The table lists outward shift of the neighbours, maximum gap near the Fermi level and maximum shift of a host atom for 12 point defects in crystals that contain selenium, calculated with r2SCAN in the unnamed code.

| crystal | crystal structure | defect | mean outward shift of neighbours (Å) | max. gap near the Fermi level (eV) | max. shift of a host atom (Å) |
|---|---|---|---|---|---|
| Pb6Te2Se3S | P3m1 | S-on-Se antisite (site 1 of 3), cell of 48 atoms | -0.1 | 0.728 | 0.1 |
| Zn4TeSe2S | I-42m | Se-on-S antisite, cell of 32 atoms | 0.1 | 1.882 | 0.1 |
| MnCdSe2 | Cm | Mn-on-Cd antisite, cell of 32 atoms | -0.1 | 1.386 | 0.1 |
| Pb7Se2S5 | C2/m | Se vacancy, cell of 27 atoms | -0.1 | 0.459 | 0.1 |
| InAgSe2 | I-42d | Ag vacancy, cell of 31 atoms | -0.2 | 0.646 | 0.2 |
| Zn3Hg2Se5 | R3m | Zn-on-Hg antisite (site 2 of 2), cell of 30 atoms | -0.2 | 0.401 | 0.3 |
| Zn2CdSe3 | P6_3mc | Zn vacancy (site 1 of 2), cell of 47 atoms | -0.1 | 1.335 | 0.3 |
| InSbSe3 | – | Sb-on-Se antisite (next to 3 In and 3 Sb), sheet, cell of 35 atoms | 0.1 | 1.082 | 0.3 |
| Zn3Be2SeS4 | R3m | S vacancy (site 4 of 4), cell of 39 atoms | -0.2 | 1.246 | 0.4 |
| InCuSiSe4 | I-4 | In-on-Cu antisite, cell of 35 atoms | 0.5 | 0.822 | 0.5 |
| Cd3SeS2 | P3m1 | S vacancy (site 1 of 2), cell of 53 atoms | -0.3 | 1.503 | 0.8 |
| ZnCd3HgSe5 | Cm | Se vacancy (site 6 of 6), cell of 39 atoms | -0.4 | 1.323 | 0.9 |

Sorting by maximum shift of a host atom gives no recognisable pattern in maximum gap near the Fermi level.